**The band gaps of crystals of space group R3m**

For 11 crystals of space group R3m, the band gaps were calculated with PBE, using Quantum ESPRESSO 7.5. The table collects the results. The structures used here come from an earlier relaxation with PBEsol. No calculation enters the mean atomic mass, which is fixed by the formula of each crystal.

```json
[
  {"crystal": "B2PN", "band gap (eV)": 0.225, "mean atomic mass (u)": 16.65},
  {"crystal": "MgS", "band gap (eV)": 3.482, "mean atomic mass (u)": 28.18},
  {"crystal": "Li2Sn2C3", "band gap (eV)": 0.000, "mean atomic mass (u)": 41.05},
  {"crystal": "ZrHf2NbO8", "band gap (eV)": 0.000, "mean atomic mass (u)": 55.76},
  {"crystal": "Al2Ga5As6P", "band gap (eV)": 0.860, "mean atomic mass (u)": 63.08},
  {"crystal": "Mg3Hg2SeS4", "band gap (eV)": 0.256, "mean atomic mass (u)": 68.13},
  {"crystal": "Hf2Ti2WC5", "band gap (eV)": 0.000, "mean atomic mass (u)": 69.66},
  {"crystal": "ZnSe", "band gap (eV)": 1.358, "mean atomic mass (u)": 72.18},
  {"crystal": "ZnCdTeSe", "band gap (eV)": 0.000, "mean atomic mass (u)": 96.09},
  {"crystal": "Ga2In3Sb5", "band gap (eV)": 0.000, "mean atomic mass (u)": 109.27},
  {"crystal": "Tl3AsSe3", "band gap (eV)": 0.362, "mean atomic mass (u)": 132.14}
]
```

The band gap does not follow the mean atomic mass in any clear way within this set.